## Calculated band gap and maximum lasting d-shell moment for crystals of space group R-3

PBEsol+DMFT calculations in w2dynamics supplied the band gap and maximum lasting d-shell moment of the 6 crystals of space group R-3 in the following table. Structural relaxation preceded these calculations and was done with r2SCAN. DMFT describes the paramagnet at 600 K. The mean atomic mass is fixed by the composition and is not an outcome of the calculations.

```
crystal,band gap (eV),mean atomic mass (u),max. lasting moment of a d shell (μB)
MgTiSe3,0.5,61.82,0.016
CoPtF6,2.5,46.00,2.895
CuSnO3,3.1,46.05,0.932
CuGeO3,4.4,36.83,0.930
ZrPdF6,4.5,38.95,1.850
MgTiO3,4.8,24.03,0.000
```

- The largest band gap belongs to MgTiO3 (4.8 eV) and the smallest to MgTiSe3 (0.5 eV).
- Sorting the table by mean atomic mass shows the band gap decreasing for the most part.
- The tendency fails for CuSnO3 relative to CoPtF6: the mean atomic mass is higher for CuSnO3 (46.05 u, as against 46.00 u), whereas the band gap is larger (3.1 eV, as against 2.5 eV).